Density of states near the Fermi level and formation energy of crystals of space group I4mm that contain oxygen, calculated values

Using GPAW at the PBEsol level, I obtained the density of states near the Fermi level and formation energy of 9 crystals of space group I4mm that contain oxygen, as listed below. I obtained the mean atomic mass from the formula of each crystal, not from the calculations.

```
crystal    DOS within 0.2 eV of the Fermi level (states/eV per atom)  mean atomic mass (u)  formation energy (eV/atom)
SrCaVO4                                                        0.313                    35                      -2.824
HfNbPb2O6                                                      0.398                    78                      -2.279
NbWO5                                                          0.271                    51                      -2.261
CaVPbO4                                                        0.281                    52                      -2.219
VWO5                                                           0.311                    45                      -2.090
BaCaIrO4                                                       0.558                    62                      -1.957
KLaIrO4                                                        0.510                    62                      -1.895
NbSnPb2O6                                                      0.470                    72                      -1.728
SrRhPbO4                                                       0.559                    66                      -1.440
```

In most cases, the crystal with the higher density of states near the Fermi level also has the higher formation energy. The tendency does not hold for SrCaVO4 and NbWO5: although the density of states near the Fermi level of SrCaVO4 (0.313 states/eV per atom) is higher than that of NbWO5 (0.271 states/eV per atom), the formation energy of SrCaVO4 (-2.824 eV/atom) is lower than that of NbWO5 (-2.261 eV/atom). Although SrCaVO4 and VWO5 have nearly equal densities of states near the Fermi level, 0.313 states/eV per atom and 0.311 states/eV per atom, their formation energies of -2.824 eV/atom and -2.090 eV/atom are clearly different. I find the highest density of states near the Fermi level for SrRhPbO4 (0.559 states/eV per atom) and the lowest for NbWO5 (0.271 states/eV per atom). I average the density of states near the Fermi level separately: 0.302 states/eV per atom for the 3 crystals that contain vanadium, and 0.461 states/eV per atom for the rest.

Calculations of this kind do not show whether all of these crystals can be made, and some exist only on paper.